Calculated formation energy, volume per atom and maximum atomic spin moment of crystals that contain cobalt

The table below gives the formation energy, volume per atom and maximum atomic spin moment of 19 crystals that contain cobalt, all calculated with PBE+U in VASP.

| crystal | structure | formation energy (eV/atom) | volume per atom (Å³) | max. spin moment of an atom (μB) |
|---|---|---|---|---|
| MgGa3CoO7 | Cmme | −1.796 | 13.17 | 3.06 |
| NaCoAgO2 | C2/m | −1.122 | 14.16 | 2.60 |
| CaCr3Co4O12 | Im-3 | −1.720 | 9.88 | 3.01 |
| CoNi6O8 | I4/mmm | −1.207 | 9.65 | 1.75 |
| Na2CoRe2O8 | P-1 | −1.913 | 12.85 | 2.52 |
| V2CoO3F6 | C2 | −2.467 | 13.53 | 3.04 |
| Na3MnCo3O8 | R-3m | −1.676 | 10.36 | 3.13 |
| Rb2CoSi2O6 | C222_1 | −2.638 | 15.90 | 2.70 |
| Cr2Co3BiO8 | R-3m | −1.488 | 11.94 | 2.70 |
| SrHfCo2O6 | R-3c | −2.415 | 14.69 | 2.97 |
| MgCoIr3O8 | P6_3mc | −1.448 | 11.75 | 2.66 |
| Mg2ZnCo2O5 | P1 | −2.065 | 9.80 | 2.68 |
| CdCo2GeO5 | P4/nmm | −1.495 | 12.34 | 2.73 |
| NaCoAg2O3 | P4_2/mnm | −0.895 | 14.35 | 1.92 |
| Rb4CoNi3F12 | R-3m | −2.646 | 15.22 | 2.78 |
| Ti3CoO7 | R-3 | −3.048 | 11.93 | 2.70 |
| K4Zn3CoF12 | Cmmm | −2.789 | 14.09 | 2.80 |
| Cs3Co5O9 | P31m | −1.335 | 25.53 | 2.73 |
| Eu12Co6Pb | Im-3 | 0.080 | 30.57 | 6.84 |

Sorting the crystals by formation energy leaves the maximum atomic spin moment without any clear pattern. Of the crystals listed, Eu12Co6Pb has the highest formation energy, at 0.080 eV/atom, and Ti3CoO7 the lowest, at −3.048 eV/atom. Averaged over the 3 crystals that contain fluorine, the formation energy is −2.634 eV/atom. The remaining crystals average −1.636 eV/atom.